I calculated the maximum atomic spin moments of 11 crystals that contain magnesium with r2SCAN, using VASP, and the values are collected in the table below. I should mention that the geometries were relaxed beforehand with PBE+U. The mean atomic mass is not something I calculated. It follows directly from the formula.

| crystal | max. spin moment of an atom (μB) | mean atomic mass (u) |
|---|---|---|
| Mg4Co2O7 (Cmc2_1) | 2.79 | 25.16 |
| Mg2MnCrF10 (P2_1/c) | 3.75 | 24.68 |
| Mg3Mn2O6 (R-3c) | 4.41 | 25.34 |
| Li2MgMnF7 (Ima2) | 3.74 | 20.56 |
| Mg2NiF6 (P4_2/mnm) | 1.78 | 24.59 |
| LiMg6FeO8 (P4/mmm) | 4.15 | 21.04 |
| MgCoSiO4 (Pnma) | 2.71 | 25.05 |
| Mg6VO8 (I4/mmm) | 0.95 | 21.65 |
| Mg3Ni2O6 (R-3c) | 1.62 | 26.03 |
| MgCr3O6 (Cmmm) | 2.82 | 27.63 |
| MgVMnO4 (Cmcm) | 4.38 | 27.74 |

There is no pattern I can make out linking mean atomic mass to maximum atomic spin moment for these crystals.